Tabulated mean nearest-neighbour distance and band gap for crystals of four elements

In the table that follows, 13 crystals of four elements are listed together with their mean nearest-neighbour distance and band gap, as calculated with HSE06 in VASP.

```
crystal	structure	mean nearest-neighbour distance (Å)	band gap (eV)
InCdAsTe	R3m	2.69	0.4
ZnSiBiSb	I2_12_12_1	2.63	0.4
ZnCu2SiTe4	I-42m	2.57	1.1
Mg2Ge2SbAs3	C2	2.50	1.2
AlCdAgTe3	Cm	2.68	1.3
Al4GaSb3P2	Imm2	2.51	1.3
Zr2HfSiC4	P3m1	2.07	1.4
ZnCu2GeS4	I-42m	2.27	1.8
AlGaAg2Se4	I-4	2.47	1.9
Mg5HgSe2S4	P3m1	2.48	2.2
AlCuSeS	I2_12_12_1	2.32	2.7
Mg2NbAlO6	Fm-3m	2.01	3.2
Sr2ZrHfO6	I4/m	2.18	5.4
```

The values of the mean nearest-neighbour distance extend from 2.01 Å, obtained for Mg2NbAlO6, up to 2.69 Å, obtained for InCdAsTe. As a rule, though not without exceptions, the crystals with the larger band gaps are those with the smaller mean nearest-neighbour distances. Comparison of Mg5HgSe2S4 with Zr2HfSiC4 shows a departure from this pattern. The band gap of Mg5HgSe2S4 is larger (2.2 eV compared with 1.4 eV), whereas its mean nearest-neighbour distance is larger (2.48 Å compared with 2.07 Å).